# Calculated maximum shift of a host atom and outward shift of the neighbours for point defects in crystals that contain carbon

Each of the 12 point defects in crystals that contain carbon in the table has its maximum shift of a host atom and outward shift of the neighbours listed, as calculated with PET-OMAD-S in UPET 0.3.1.

| crystal | crystal structure | defect | max. shift of a host atom (Å) | mean outward shift of neighbours (Å) |
|---|---|---|---|---|
| ScHf2C3 | P-3m1 | Sc-on-Hf antisite, cell of 24 atoms | 0.0 | 0.021 |
| HfTaC2 | R-3m | Hf-on-Ta antisite, cell of 28 atoms | 0.0 | 0.032 |
| TiVC2 | R-3m | V vacancy, cell of 27 atoms | 0.1 | 0.032 |
| Ta3NbC4 | P4/mmm | Nb vacancy, cell of 31 atoms | 0.1 | -0.006 |
| TiTaC2 | R-3m | Ti vacancy, cell of 27 atoms | 0.1 | 0.044 |
| Nb3AlC2 | P6_3/mmc | Al vacancy, cell of 47 atoms | 0.1 | -0.014 |
| Sr2Lu2P2C | P-6m2 | C-on-P antisite, −0.75% biaxial strain in the (0001) plane, cell of 28 atoms | 0.1 | 0.000 |
| SiC | wurtzite | Si-on-C antisite, cell of 36 atoms | 0.3 | 0.259 |
| Ge3C | P3m1 | Ge vacancy (site 2 of 6), cell of 31 atoms | 0.5 | -0.425 |
| Si5C | Imm2 | Si vacancy (next to 1 C), cell of 29 atoms | 0.6 | 0.204 |
| Al3InC3 | P-6m2 | Al vacancy (4-fold site), cell of 27 atoms | 1.1 | 0.853 |
| Si2GeC | P3m1 | Ge vacancy (site 2 of 3), cell of 35 atoms | 1.6 | -0.548 |

Of all entries, the Al vacancy in Al3InC3 has the largest outward shift of the neighbours (0.853 Å) and the Ge vacancy in Si2GeC the smallest outward shift of the neighbours (-0.548 Å). Knowing the maximum shift of a host atom of a crystal in this table tells little about its outward shift of the neighbours.